# Computed defect formation energy and density of states near the Fermi level for point defects in crystals that contain selenium

Each of the 6 point defects in crystals that contain selenium in the table was calculated with PBE using VASP, and the columns give their defect formation energy and density of states near the Fermi level.

```
crystal     crystal structure                                                       defect  defect formation energy (eV)  DOS within 0.4 eV of the Fermi level (states/eV per atom)
Ti2SeS                   Imm2                                  S vacancy, cell of 31 atoms                           4.4                                                        0.5
Nb2Se3                 P2_1/m                   Se vacancy (3-fold site), cell of 29 atoms                           2.9                                                        0.5
Ti5TlSe8                 C2/m                   Ti vacancy (site 3 of 3), cell of 27 atoms                           2.2                                                        0.6
Mg4P2Se                P4/mmm          Mg vacancy (next to 2 P and 2 Se), cell of 27 atoms                           2.0                                                        0.5
PdPtTe2Se2                 Pm  Pt-on-Se antisite (next to 1 Pd and 2 Pt), cell of 24 atoms                           0.5                                                        0.4
AlGeAsSe               P4/mmm                          As-on-Ge antisite, cell of 32 atoms                           0.5                                                        0.2
```

As a rule, though not always, a crystal with a higher density of states near the Fermi level also has a higher defect formation energy. An exception is found in the Ti vacancy in Ti5TlSe8 and the S vacancy in Ti2SeS, where the crystal with the higher density of states near the Fermi level, the Ti vacancy in Ti5TlSe8 (0.6 states/eV per atom against 0.5 states/eV per atom), has the lower defect formation energy, 2.2 eV against 4.4 eV. Each defect is neutral, and its energy is given for atoms exchanged with the pure elements.